# Crystals that contain sulfur: calculated elastic constant C13, shear modulus, effective hole mass and elastic constant C33

Using Quantum ESPRESSO 7.5 with PBEsol, I obtained elastic constant C13, shear modulus, effective hole mass and elastic constant C33 for 13 crystals that contain sulfur. These are listed in the table.

```
crystal    structure  C13 (GPa)  shear modulus (GPa)  hole mass (mₑ)  C33 (GPa)
Mg3Se2S         P3m1      34.64                   16           0.576         83
ZnAlAsS          R3m      40.35                   37           0.265        141
LiNbS3           R-3      21.63                   24           0.791         58
Cd3HgSeS3       P3m1      42.47                   16           0.137         91
GeS2          P3_121      10.08                   10           0.961         98
ZnBeS2          P3m1      45.96                   45           0.548        192
MgCdS2          P3m1      44.74                   17           0.504         89
Zn3CdSeS3        R3m      44.50                   27           0.319        121
ZnAlPS           R3m      45.94                   41           0.355        156
ScAgS2          P3m1      65.12                   22           0.436        127
HfSnS4           I-4      13.91                    6           1.011         28
SrAg2S2        P-3m1      44.87                   27           0.317        102
NaPt2S3         R-3m      20.58                   17           1.239         40
```

The elastic constant C33 and the shear modulus tend to rise together: a higher elastic constant C33 usually comes with a higher shear modulus. This does not hold for GeS2 and LiNbS3. Although GeS2 has the higher elastic constant C33 (98 GPa against 58 GPa), its shear modulus of 10 GPa is lower than that of LiNbS3, 24 GPa. I also find the tendency broken by Mg3Se2S and NaPt2S3. The elastic constant C33 of Mg3Se2S is higher, 83 GPa compared with 40 GPa, but its shear modulus of 16 GPa is lower than the 17 GPa of NaPt2S3.